### Crystals of four elements compared by mean nearest-neighbour distance and formation energy

Take 10 crystals of four elements. Their mean nearest-neighbour distance and formation energy, as listed below, were obtained from PET-OMat-S+D3(BJ) calculations in UPET. Keep in mind that the mean atomic mass is not computed. It is fixed by the formula.

| crystal | mean atomic mass (u) | mean nearest-neighbour distance (Å) | formation energy (eV/atom) |
|---|---|---|---|
| AlGaIn2P4 (P-42m) | 56 | 2.42 | -0.324 |
| Al3Ga2InAs6 (P1) | 65 | 2.47 | -0.322 |
| Ga2In2SbP3 (Cmm2) | 73 | 2.47 | -0.170 |
| Ga4Te2SeS (Cm) | 81 | 2.47 | -0.454 |
| ZrHfSnS6 (P3m1) | 65 | 2.56 | -1.308 |
| GaIn3Se3S (P3m1) | 85 | 2.59 | -0.518 |
| CdSnSbP (R3m) | 96 | 2.59 | 0.017 |
| Zn2BeHgTe4 (I-42m) | 106 | 2.60 | -0.265 |
| Bi4TeSeS4 (Cm) | 117 | 2.81 | -0.370 |
| In2BiSbTe6 (Cm) | 133 | 2.98 | -0.215 |

In2BiSbTe6 has the largest mean nearest-neighbour distance here, 2.98 Å. AlGaIn2P4 has the smallest, 2.42 Å. Put the mean nearest-neighbour distance next to the mean atomic mass. Where the mean nearest-neighbour distance is larger, the mean atomic mass is mostly higher as well. Not every pair follows this. For ZrHfSnS6, the mean nearest-neighbour distance is 2.56 Å, above the 2.47 Å of Ga4Te2SeS. But the mean atomic mass of ZrHfSnS6 is 65 u, which is lower than the 81 u of Ga4Te2SeS.